**Computed ionisation energy, band gap and electron affinity for sheets that contain oxygen**

For 7 sheets that contain oxygen, the ionisation energy, band gap and electron affinity were calculated with PBE0@PBE in GPAW and are given below. All calculations start from structures previously relaxed with r2SCAN+D3(BJ).

```
crystal      form  ionisation energy (eV)  band gap (eV)  electron affinity (eV)
Ge2CO2   2 layers                    8.74           3.73                    5.01
BiClO    2 layers                    8.52           4.34                    4.18
AgNO2    2 layers                    7.87           3.24                    4.63
AlHO2    2 layers                    7.30           6.69                    0.61
CaH2O2   3 layers                    6.60           6.07                    0.54
MgH2O2   2 layers                    6.22           5.69                    0.53
PbO      3 layers                    5.93           3.92                    2.01
```

AlHO2 has the largest band gap in the table (6.69 eV), and AgNO2 has the smallest band gap (3.24 eV). Crystals with a larger band gap tend to have a smaller electron affinity.

AlHO2 has a larger band gap than MgH2O2, 6.69 eV against 5.69 eV, but a larger electron affinity, 0.61 eV against 0.53 eV. This runs against the trend. Crystals that contain hydrogen, 3 in total, average 6.15 eV in band gap. The remaining crystals average 3.81 eV.